### Band gaps of crystals that contain barium from calculation

The table lists the band gaps of 9 crystals that contain barium, calculated with WC in Quantum ESPRESSO. All calculations start from structures relaxed with PBEsol. The mean atomic mass is derived from the composition and does not depend on the calculations.

| crystal | structure | mean atomic mass (u) | band gap (eV) |
|---|---|---|---|
| Ba2ZrTiO6 | Fm-3m | 51.0 | 2.4 |
| BaTi2PbO6 | I4mm | 53.6 | 2.0 |
| Ba3ReH7 | P6_3/mmc | 55.0 | 0.4 |
| BaTiS3 | P4mm | 56.3 | 0.0 |
| BaSnO3 | cubic perovskite | 60.8 | 0.7 |
| Ba2TaBiO6 | Pmm2 | 76.1 | 1.9 |
| BaTiSe3 | P4mm | 84.4 | 0.0 |
| BaInAs | I4_1md | 109.0 | 0.0 |
| BaCaMn2Bi4 | P4mm | 140.4 | 0.0 |

Crystals with a higher mean atomic mass mostly have a smaller band gap. The tendency fails for Ba2TaBiO6 and Ba3ReH7. Although Ba2TaBiO6 has the higher mean atomic mass, 76.1 u against 55.0 u, its band gap of 1.9 eV is larger than the 0.4 eV of Ba3ReH7. Averaged over the 4 crystals that contain oxygen, the band gap is 1.8 eV, compared with 0.1 eV for the rest.

Band gaps calculated with WC are usually smaller than measured ones.